# Crystals of space group P3m1 and their calculated band gaps

Listed below are the band gaps of 15 crystals of space group P3m1, as calculated in VASP 6.6.1 with HSE06. Structural relaxation had been carried out beforehand with r2SCAN, and the resulting structures were used without further change. Whereas the other quantities were calculated, the mean atomic mass is fixed by the chemical formula. It should be borne in mind that these calculations cannot show whether every crystal considered here can be made. Some are known only as hypothetical structures.

| crystal | band gap (eV) | mean atomic mass (u) |
|---|---|---|
| InTl7Te4 | 0.3 | 171.32 |
| Hg4TeSe3 | 0.0 | 145.86 |
| CdHg2Te2Se | 0.2 | 141.29 |
| Cd4TeSe3 | 1.0 | 101.77 |
| Ta2WMoN4 | 0.0 | 87.21 |
| Ge5Sn | 0.0 | 80.31 |
| Ga3BiP2 | 0.0 | 80.02 |
| Zn4TeSe3 | 1.5 | 78.25 |
| La2HSeSF | 2.8 | 68.14 |
| In2BP3 | 0.5 | 55.56 |
| Si7Ge9 | 0.9 | 53.14 |
| Si3Sn | 0.5 | 50.74 |
| ScGaN2 | 3.4 | 35.67 |
| ScAlGa2N4 | 3.8 | 33.43 |
| KMgBiH6 | 3.4 | 30.94 |

Replacing one element by the next member of its group, as in Zn4TeSe3 1.5 eV, Cd4TeSe3 1.0 eV, Hg4TeSe3 0.0 eV, lowers the band gap at each step. As a general tendency, rather than a rule, the crystals with a higher mean atomic mass are those with a smaller band gap. InTl7Te4 departs from this tendency: its mean atomic mass is higher than that of Ta2WMoN4 (171.32 u against 87.21 u), yet its band gap is larger (0.3 eV against 0.0 eV). Separating the 3 crystals that contain gallium from the remainder gives mean values of the band gap of 2.4 eV and 0.9 eV, respectively.